# Surface energy and density of states near the Fermi level across films that contain lanthanum

I ran PBE calculations in FLEUR for 7 films that contain lanthanum, and the table collects their surface energy and density of states near the Fermi level.

```
crystal	crystal structure	film	surface energy (J/m²)	DOS within 0.2 eV of the Fermi level (states/eV per atom)
La2ZnAu(110)	P4/mmm	5.4 Å	0.8	1.42
LaPd2Si2(100)	I4/mmm	8.6 Å	1.3	0.65
LaCuSbO(101)	P4/nmm	7.6 Å	0.6	0.36
LaHg(110)	CsCl type	8.3 Å	0.7	1.22
LaIr2As2(100)	P4/nmm	8.7 Å	0.9	0.53
LaAs(110)	rock salt	10.9 Å	1.1	0.34
LaRu2P2(101)	I4/mmm	3.8 Å	1.5	1.19
```

The highest density of states near the Fermi level in the table belongs to La2ZnAu(110) (1.42 states/eV per atom), the lowest to LaAs(110) (0.34 states/eV per atom). Density of states near the Fermi level does not follow surface energy in any obvious way in these data.